**Entropy at 298 K, elastic constant C12 and Young's modulus across crystals of space group Pm-3m**

This table gathers the entropy at 298 K, elastic constant C12 and Young's modulus of 7 crystals of space group Pm-3m, all computed at the PBEsol level with VASP.

```
crystal  entropy at 298 K (J/(K·mol of atoms))  C12 (GPa)  Young's modulus (GPa)
ScAl3N4                                  13.37      148.4                    461
Sc3AlO                                   23.74       64.5                    176
Y3SnC                                    32.99       34.8                    161
Lu3InN                                   36.12       46.8                    188
Mg3ZnO4                                  16.19      107.4                    274
Lu3PbC                                   38.32       36.3                    167
Zr4C3N                                   16.99      105.8                    440
```

The spread in entropy at 298 K is bounded by ScAl3N4, at 13.37 J/(K·mol of atoms), and Lu3PbC, at 38.32 J/(K·mol of atoms). Crystals with a higher entropy at 298 K tend, on the whole, to have a lower elastic constant C12. One departure from the rule concerns Lu3InN and Y3SnC. Although Lu3InN has the higher entropy at 298 K (36.12 J/(K·mol of atoms), compared with 32.99 J/(K·mol of atoms)), its elastic constant C12 of 46.8 GPa is higher than the 34.8 GPa of Y3SnC.